# A survey of minimum direct gap, ionisation energy and electron affinity in films with (11-20) faces

For 9 films with (11-20) faces we collect here the minimum direct gap, ionisation energy and electron affinity, obtained from calculations with SCAN in VASP 6.6.1. The geometries used here come from an earlier relaxation with LDA.

```
crystal          crystal structure    film  minimum direct gap (eV)  ionisation energy (eV)  electron affinity (eV)
ScInO3(11-20)                  R3c   8.0 Å                     2.79                     6.7                   3.884
Mg4Se3S(11-20)                 R3m  10.3 Å                     3.48                     6.5                   2.976
Zn5TeSe4(11-20)                R3m   4.0 Å                     2.85                     5.8                   2.990
K2ICl(11-20)                  R-3m  11.4 Å                     4.45                     5.6                   1.122
Cs2ICl(11-20)                 R-3m  10.0 Å                     4.39                     5.3                   0.913
B2PN(11-20)                    R3m   8.6 Å                     1.20                     4.9                   4.492
SnPbTe2(11-20)                R-3m   8.9 Å                     0.75                     4.6                   3.894
CaBe2As2(11-20)              P-3m1  11.4 Å                     1.80                     4.1                   2.742
ScAlN2(11-20)                P-6m2   7.0 Å                     1.45                     3.5                   2.052
```

The minimum direct gap is largest for K2ICl(11-20) (4.45 eV) and smallest for SnPbTe2(11-20) (0.75 eV). The electron affinity and the minimum direct gap broadly run against each other: where the electron affinity is larger, the minimum direct gap is usually smaller. The tendency breaks down for Zn5TeSe4(11-20) and ScAlN2(11-20): Zn5TeSe4(11-20) has the larger electron affinity of the two (2.990 eV against 2.052 eV), yet its minimum direct gap (2.85 eV) is larger than that of ScAlN2(11-20) (1.45 eV). With an electron affinity of 3.884 eV for ScInO3(11-20) and 3.894 eV for SnPbTe2(11-20), the two crystals are close in this respect, but their minimum direct gap values of 2.79 eV and 0.75 eV are clearly apart.